Lattice parameter a, Fermi velocity and density of crystals of the CsCl type

For 6 crystals of the CsCl type, the lattice parameter a, Fermi velocity and density were calculated at the MS-B86bl level using VASP 6.6.1. The results are collected in the following table.

\begin{tabular}{lrrr}
\hline
crystal & a (Å) & mean Fermi velocity (×10⁵ m/s) & density (g/cm³) \\
\hline
PbSe & 3.7609 & 4.6 & 8.93 \\
ZrCo & 3.2035 & 5.3 & 7.58 \\
CuPd & 2.9738 & 3.1 & 10.73 \\
VCo & 2.8897 & 3.0 & 7.56 \\
MnCo & 2.8386 & 3.7 & 8.27 \\
CoSi & 2.7702 & 2.7 & 6.80 \\
\hline
\end{tabular}

In general, the higher the Fermi velocity, the larger the lattice parameter a, although the trend is not strict. Compare ZrCo and PbSe: the Fermi velocity is 5.3 ×10⁵ m/s for ZrCo and 4.6 ×10⁵ m/s for PbSe, so ZrCo has the higher Fermi velocity. Its lattice parameter a, however, is smaller: 3.2035 Å against 3.7609 Å.